Volume per atom and lattice parameter c of crystals of space group P2/m that contain carbon

The following table gathers the volume per atom and lattice parameter c of 11 crystals of space group P2/m that contain carbon. All values come from calculations with PBE, carried out in CP2K 2026.2.

```
crystal    volume per atom (Å³)  c (Å)
ReMoSe2C2                15.850   5.96
TiTaNb2C4                10.930   5.44
HfTaC2                   11.631   7.84
Ti2NbMoC4                10.443   5.37
Ge3C                     18.532   6.62
ZrTi2MoC4                10.835   5.43
ReMoC2S2                 14.498   5.74
TiTa2VC4                 10.394   5.36
CrMoC2S2                 13.511   5.70
ReMoTe2C2                17.993   6.28
HfTi2MoC4                10.692   5.40
```

In the table, HfTaC2 has the largest lattice parameter c and TiTa2VC4 the smallest, with values of 7.84 Å and 5.36 Å respectively. On the whole, crystals with a larger volume per atom also tend to have a larger lattice parameter c, although the trend is not without exceptions. ReMoSe2C2 is one case that doesn't fit. Its volume per atom of 15.850 Å³ is larger than the 11.631 Å³ of HfTaC2. Its lattice parameter c of 5.96 Å is smaller than the 7.84 Å of HfTaC2. If we separate out the 5 crystals that contain titanium, their mean lattice parameter c comes to 5.40 Å, compared with 6.36 Å for the others.